Calculations with PET-OMAD-S in UPET provide the formation energy and Poisson's ratio of the 7 crystals of four elements compiled below.

```
crystal      structure  formation energy (eV/atom)  Poisson's ratio
Mg3Sb2As2P2      P-42m                      -0.094             0.45
Al2In2SbP3        Cmm2                      -0.262             0.30
CdHg2SeS2       Cmc2_1                      -0.324             0.38
Hf3WCN3           P4mm                      -1.270             0.28
Sc3AlInN5           Cm                      -1.423             0.24
CdRuBiP            R3m                       0.018             0.42
GeSn3Se2S6        C2/m                      -0.362             0.23
```

The lowest formation energy in the table is that of Sc3AlInN5 (-1.423 eV/atom), and the highest formation energy is that of CdRuBiP (0.018 eV/atom). The data show a tendency for the formation energy to be higher in crystals whose Poisson's ratio is higher.

Mg3Sb2As2P2 and CdRuBiP depart from this tendency. Mg3Sb2As2P2 has the higher Poisson's ratio (0.45 against 0.42), yet its formation energy (-0.094 eV/atom) is lower than that of CdRuBiP (0.018 eV/atom). For the 3 crystals that contain phosphorus, the formation energy averages -0.113 eV/atom. The other crystals average -0.845 eV/atom.